## Comparison of crystals of three elements by formation energies

The table lists formation energies for 12 crystals of three elements, calculated with PET-OMat-S in UPET. Unlike the other values, the mean atomic mass follows directly from the formula.

```
crystal               formation energy (eV/atom)  mean atomic mass (u)
Zr2HfN4 (I-42d)                            -1.50                 59.57
Y2AlN3 (I4/mmm)                            -1.35                 41.14
Zr4Se3S (Pm-3m)                            -1.07                 79.23
GaCuS2 (R3m)                               -0.41                 49.35
Zn3SnSe4 (P4/mmm)                          -0.37                 78.84
ZrSiH3 (Cmcm)                              -0.23                 24.47
ZnSiP2 (R3m)                               -0.21                 38.85
FeMoGe (P-62m)                             -0.05                 74.81
Fe3PdIr3 (R3)                               0.00                121.52
MnCoNi (I4mm)                               0.04                 57.52
MnAg2Si (Heusler)                           0.25                 74.69
VMoSi (half-Heusler)                        0.43                 58.33
```

- Of all entries, Zr2HfN4 shows the lowest formation energy, -1.50 eV/atom, and VMoSi the highest formation energy, 0.43 eV/atom.
- No clear trend links formation energy to mean atomic mass in this table.
- Averaged over the 3 crystals that contain zirconium, the formation energy is -0.93 eV/atom. The others average -0.19 eV/atom.